This table holds work function, surface energy and mean nearest-neighbour distance of 10 films that contain palladium, each computed with r2SCAN using the unnamed plane-wave code.

```
crystal	crystal structure	film	work function (eV)	surface energy (J/m²)	mean nearest-neighbour distance (Å)
ThPdSn(110)	half-Heusler	11.9 Å	3.502	1.4	2.83
AuPdSn8(010)	C222	17.3 Å	4.086	0.4	2.79
Pd3Sn(311)	Cu3Au type	3.6 Å	4.758	1.5	2.70
NiPdSn4(101)	P4/mmm	11.0 Å	4.363	0.6	2.68
Pd4Mo(10-11)	R-3m	9.5 Å	4.675	1.9	2.67
ScZnPd(100)	Cmcm	6.4 Å	3.922	1.6	2.65
CuPd(110)	CsCl type	6.3 Å	5.011	1.7	2.56
Cu3Pd(311)	Cu3Au type	4.4 Å	4.701	1.8	2.46
PdPtSiGe(010)	Pmc2_1	6.1 Å	4.266	1.6	2.42
NiPdSi2(010)	Pmc2_1	17.8 Å	4.287	1.9	2.33
```

Mean surface energy: 1.0 J/m² for the 4 crystals that contain tin, 1.8 J/m² for the rest. As a rule, though not without exceptions, a crystal with a higher surface energy has a smaller mean nearest-neighbour distance. Pd4Mo(10-11) and PdPtSiGe(010) run against this: Pd4Mo(10-11) has the higher surface energy (1.9 J/m² against 1.6 J/m²), yet its mean nearest-neighbour distance is larger, 2.67 Å against 2.42 Å.